The elastic constant C44 and longitudinal speed of sound of crystals that contain aluminium

The table below gives the elastic constant C44 and longitudinal speed of sound of 15 crystals that contain aluminium, calculated with MACE-MPA-0+D3(BJ) in MACE 0.3.16.

```
crystal     structure  C44 (GPa)  longitudinal speed of sound (km/s)
ScAlGa2N4       P-42m        119                                7.62
LaYAl2O6        P-3m1        117                                6.67
ScAlGaN3         P3m1        107                                8.75
AlGaIn2O6       P-6m2        103                                6.76
Al5GaN6          P3m1         99                                9.31
ScAlO3            R32         95                                9.20
NbAlC2         P6_3mc         41                                6.51
AlGaIn2S6       P-6m2         39                                5.66
Al5AgSe8        F-43m         36                                4.65
Al4InSb4P         I-4         35                                4.58
Al5As3P2          R3m         33                                6.65
ZnAl4As4Se        R3m         29                                5.66
AlGaIn2Se6      P-6m2         26                                4.03
AlCd2AgTe4      I-42m         19                                3.23
LiAlCd2Te4      I-42m         19                                3.14
```

- Of all the crystals listed, Al5GaN6 has the highest longitudinal speed of sound (9.31 km/s) and LiAlCd2Te4 the lowest (3.14 km/s).
- You will see that elastic constant C44 and longitudinal speed of sound tend to rise together: where the elastic constant C44 is higher, the longitudinal speed of sound is mostly higher as well.
- The tendency does not hold everywhere. Take LaYAl2O6 and ScAlO3: LaYAl2O6 has the higher elastic constant C44, 117 GPa against 95 GPa, but its longitudinal speed of sound of 6.67 km/s is lower than the 9.20 km/s of ScAlO3.
- The same thing happens for ScAlGa2N4 and Al5GaN6. Although ScAlGa2N4 has the higher elastic constant C44 of the two (119 GPa compared with 99 GPa), its longitudinal speed of sound (7.62 km/s) is lower than that of Al5GaN6 (9.31 km/s).
- Consider AlGaIn2O6 6.76 km/s, AlGaIn2S6 5.66 km/s, AlGaIn2Se6 4.03 km/s. One element is replaced by the next one down its group each time, and each time the longitudinal speed of sound goes down.